Comparison of band gap and minimum optical phonon frequency across crystals of space group Cm

This page collects the band gap and minimum optical phonon frequency of 8 crystals of space group Cm, as calculated with rVV10 in the unnamed code.

```
crystal      band gap (eV)  min. optical phonon at Γ (cm⁻¹)
Al3B4N7              2.760                             -112
InB2PN2              0.462                              -85
AlB2PN2              1.438                              -65
W3Te5S               0.719                               27
W3Te5Se              0.801                               28
BiSb3Te2Se4          0.239                               39
WMoTe2S2             0.650                               89
NbMoS4               0.000                              139
```

Broadly speaking, crystals whose band gap is larger mostly have a lower minimum optical phonon frequency. Comparing W3Te5Se and InB2PN2 shows an exception. The band gap is larger for W3Te5Se (0.801 eV) than for InB2PN2 (0.462 eV). The minimum optical phonon frequency, however, is higher for W3Te5Se (28 cm⁻¹) than for InB2PN2 (-85 cm⁻¹).

The 3 crystals that contain boron have a mean minimum optical phonon frequency of -87 cm⁻¹, compared with 64 cm⁻¹ for the rest. The minimum optical phonon frequency is highest for NbMoS4 and lowest for Al3B4N7, at 139 cm⁻¹ and -112 cm⁻¹ respectively. Negative values in the phonon table stand for imaginary frequencies, which means the structure is not stable in this form. Some of these crystals exist only on paper, and calculations like these do not show which of them can be made.